This report covers 8 films that contain carbon. Their ionisation energy and band gap were obtained from PBE calculations carried out with ABINIT.

\begin{tabular}{lrrrr}
\hline
crystal & crystal structure & film & ionisation energy (eV) & band gap (eV) \\
\hline
KCaCO3F(11-20) & P-6m2 & 12.9 Å & 5.73 & 3.96 \\
SiC(10-10) & wurtzite & 8.0 Å, H-capped & 4.98 & 3.00 \\
Al2CO(11-20) & P-6m2 & 10.4 Å & 5.24 & 2.34 \\
Al4C3(10-11) & R-3m & 8.7 Å & 4.27 & 1.43 \\
ZrSiC2(10-10) & P6\_3mc & 5.9 Å & 4.45 & 0.82 \\
CaSc2CO2(100) & I4/mmm & 3.9 Å & 2.39 & 0.53 \\
HfC(0001) & P6\_3/mmc & 9.3 Å & 3.98 & 0.46 \\
SiSnC2(11-20) & R3m & 5.0 Å & 4.79 & 0.18 \\
\hline
\end{tabular}

Most crystals with a higher ionisation energy also show a larger band gap, but this holds as a tendency rather than a rule. The tendency does not hold for SiSnC2(11-20) and Al4C3(10-11). The ionisation energy of SiSnC2(11-20) is higher, 4.79 eV compared with 4.27 eV, but its band gap, 0.18 eV, is smaller than that of Al4C3(10-11), 1.43 eV.